Formation energy, density of states near the Fermi level, density and volume per atom of crystals of space group Pmm2

The table below lists the formation energy, density of states near the Fermi level, density and volume per atom of 10 crystals of space group Pmm2, all calculated with r2SCAN in VASP. Not every crystal in this set is necessarily one that can be made. Calculations like these do not settle that question, and some of the entries exist only on paper.

| crystal | formation energy (eV/atom) | DOS within 0.2 eV of the Fermi level (states/eV per atom) | density (g/cm³) | volume per atom (Å³) |
|---|---|---|---|---|
| ZrHfTi2Si4 | -0.530 | 0.4 | 6.0 | 16.4 |
| Ti3WSi4 | -0.357 | 0.4 | 6.2 | 14.8 |
| TiNbMo2Si4 | -0.297 | 0.5 | 6.2 | 14.9 |
| Zr2HfTiSi4 | -0.510 | 0.4 | 6.3 | 17.2 |
| Ti2VWSi4 | -0.311 | 0.5 | 6.4 | 14.3 |
| TiMo | -0.078 | 1.0 | 7.5 | 16.0 |
| Nb3Al2Mo3 | -0.253 | 0.9 | 7.9 | 16.2 |
| TiTa2VSi4 | -0.319 | 0.4 | 8.0 | 14.9 |
| ZrTaSiGe | -0.341 | 0.4 | 8.9 | 17.4 |
| NbW3C2N2 | -0.487 | 0.2 | 13.7 | 10.5 |

For these crystals, the formation energy and the volume per atom seem to vary independently of each other. If we split the table, the 3 crystals that contain tungsten come to a mean volume per atom of 13.2 Å³, compared with 16.1 Å³ for the others.